# Calculated density of states near the Fermi level and work function of films that contain cobalt

For 7 films that contain cobalt, the table gives the density of states near the Fermi level and work function obtained from PBE calculations in GPAW 26.7.0. The crystal structures had been relaxed with PBEsol before these calculations.

```
crystal          crystal structure                     film  DOS within 0.2 eV of the Fermi level (states/eV per atom)  work function (eV)
CoNiSi4(101)                P4/mmm                   12.3 Å                                                        0.3                4.89
LiCoAs(001)                 P4/nmm                   12.1 Å                                                        0.7                2.88
TiCo(110)                        –  12 Å, Ti at the surface                                                        1.0                4.12
TaCo3(111)              Cu3Au type                    6.2 Å                                                        1.6                4.96
NbCo6Ge6(10-11)             P6/mmm                    3.7 Å                                                        0.9                4.52
TiCoSi(001)                   Pnma                   10.2 Å                                                        1.0                3.75
CoReSi2(001)                  P2_1                   14.0 Å                                                        0.6                4.37
```

Of all entries, TaCo3(111) shows the largest work function and LiCoAs(001) the smallest, with 4.96 eV and 2.88 eV respectively. In this table, the work function and the density of states near the Fermi level show no clear relation. Consider CoNiSi4(101) and TaCo3(111): the work functions are nearly equal, 4.89 eV and 4.96 eV, but the densities of states near the Fermi level are 0.3 states/eV per atom and 1.6 states/eV per atom.